We begin with a table of 6 crystals that contain niobium. It shows the Young's modulus, elastic constant C44, transverse speed of sound and elastic constant C12 of each crystal, calculated in SIESTA with PW91.

```
crystal    structure  Young's modulus (GPa)  C44 (GPa)  transverse speed of sound (km/s)  C12 (GPa)
NbC        rock salt                  509.3     176.43                             5.215      121.5
Nb3Si          Pm-3n                  207.7      65.09                             3.233      112.5
NbH2        fluorite                  199.1      81.41                             3.379      131.1
Sr2NbSnO6     P4/mmm                  181.2      56.51                             3.601       38.5
LiNbO3           R3c                  110.5      31.33                             3.056       61.0
LiNbO3           R-3                  102.6      21.37                             3.043       94.2
```

- Among these crystals, the transverse speed of sound is highest for NbC and lowest for LiNbO3 (R-3), with values of 5.215 km/s and 3.043 km/s respectively.
- When we compare transverse speed of sound and elastic constant C44, we find that the two tend to rise together: a higher transverse speed of sound mostly goes with a higher elastic constant C44.
- The trend does not hold for Sr2NbSnO6 and Nb3Si. Although the transverse speed of sound of Sr2NbSnO6 is higher (3.601 km/s compared with 3.233 km/s), its elastic constant C44 of 56.51 GPa is lower than the 65.09 GPa of Nb3Si.
- It is useful to divide the table into two groups. For the 3 crystals that contain oxygen, the mean transverse speed of sound is 3.233 km/s. For the other crystals it is 3.942 km/s.